### The densities of crystals with the rock-salt structure that contain germanium

Calculations with r2SCAN in the unnamed code yield the densities of the 6 crystals with the rock-salt structure that contain germanium in the table. Only the mean atomic mass is taken directly from the formula.

```
crystal  mean atomic mass (u)  density (g/cm³)
PdGe                     89.5              8.6
FeGe                     64.2              6.7
GeSe                     75.8              5.7
GeF                      45.8              4.6
CrGe                     62.3              6.4
WGe                     128.2             12.7
```

The density of WGe, 12.7 g/cm³, is the highest in the table, and that of GeF, 4.6 g/cm³, is the lowest. Where the mean atomic mass is higher, the density is mostly higher too.

A counterexample is GeSe, whose mean atomic mass of 75.8 u is higher than the 64.2 u of FeGe, while its density, 5.7 g/cm³, is lower than the 6.7 g/cm³ found for FeGe. GeSe owes its lower density relative to FeGe to the room its atoms take up: 22.2 Å³ per atom, compared with 15.8 Å³. Since density is mass per atom over volume per atom, this outweighs the heavier atoms.